## Density, band gap and mean nearest-neighbour distance for crystals of space group P6_3mc

Listed here are 10 crystals of space group P6_3mc with their density, band gap and mean nearest-neighbour distance. I obtained every value from PBEsol calculations run in VASP 6.6.1.

```
crystal  density (g/cm³)  band gap (eV)  mean nearest-neighbour distance (Å)
AlSbO4              2.48          2.636                                 1.76
Al5C3N              3.01          0.727                                 1.93
AlGa2P3             3.55          1.316                                 2.36
ScAlCO              3.60          1.170                                 1.95
CsSnAs              5.17          0.377                                 2.99
Ga3PN2              5.31          0.000                                 2.01
In3As2P             5.33          0.000                                 2.59
MgHgTe2             5.86          0.254                                 2.80
MoC                 7.66          0.000                                 2.04
TiAlWC              8.54          0.000                                 2.26
```

Averaged over the 5 crystals that contain aluminium, the band gap is 1.170 eV. For the rest it is 0.126 eV. I see a general tendency for the density to decrease as the band gap increases. MgHgTe2 goes against this. Its band gap is larger than that of Ga3PN2 (0.254 eV against 0.000 eV), yet its density is higher (5.86 g/cm³ against 5.31 g/cm³).